Calculated values of minimum direct gaps for 18 crystals that contain zirconium follow. Method: PBE. Program: GPAW. The structures used here were first relaxed with PBEsol. The column of mean atomic mass comes from the chemical formula alone.

| crystal | structure | mean atomic mass (u) | minimum direct gap (eV) |
|---|---|---|---|
| Cs2ZrF6 | P-3m1 | 52.34 | 7.1 |
| ZrHfO4 | P2_1/m | 55.62 | 4.4 |
| Sr2ZrHfO6 | I4/m | 54.09 | 4.0 |
| Zr2HfO6 | I4/mmm | 50.77 | 3.5 |
| Ba2ZrO4 | I4/mmm | 61.41 | 3.2 |
| Zr3SnO8 | Amm2 | 43.36 | 3.2 |
| ZrTiGe2O8 | I-4m2 | 34.36 | 3.1 |
| ZrSO | P2_13 | 46.43 | 3.0 |
| ZrSnPb2O6 | Fm-3m | 72.03 | 2.5 |
| ZrHfPb2O6 | Pmm2 | 78.01 | 2.5 |
| ZrTiO4 | P-4m2 | 33.85 | 2.5 |
| ZrHf2TiO8 | P-4m2 | 52.01 | 2.4 |
| Zr2HfTiO8 | P-4m2 | 44.73 | 2.4 |
| Zr2GaTlO6 | Amm2 | 55.25 | 2.3 |
| ZrHfTi2O8 | C222 | 41.12 | 2.3 |
| CeZr3O8 | Amm2 | 45.15 | 2.1 |
| Zr3HfSe8 | I-42m | 90.33 | 0.6 |
| ZrTiSe4 | P2_1/m | 75.83 | 0.2 |

No clear relation between the mean atomic mass and the minimum direct gap is seen in this table. Of all entries, Cs2ZrF6 shows the largest minimum direct gap (7.1 eV) and ZrTiSe4 the smallest minimum direct gap (0.2 eV). Cs2ZrF6 and ZrHf2TiO8 have nearly the same mean atomic mass (52.34 u and 52.01 u) but clearly different minimum direct gap (7.1 eV and 2.4 eV).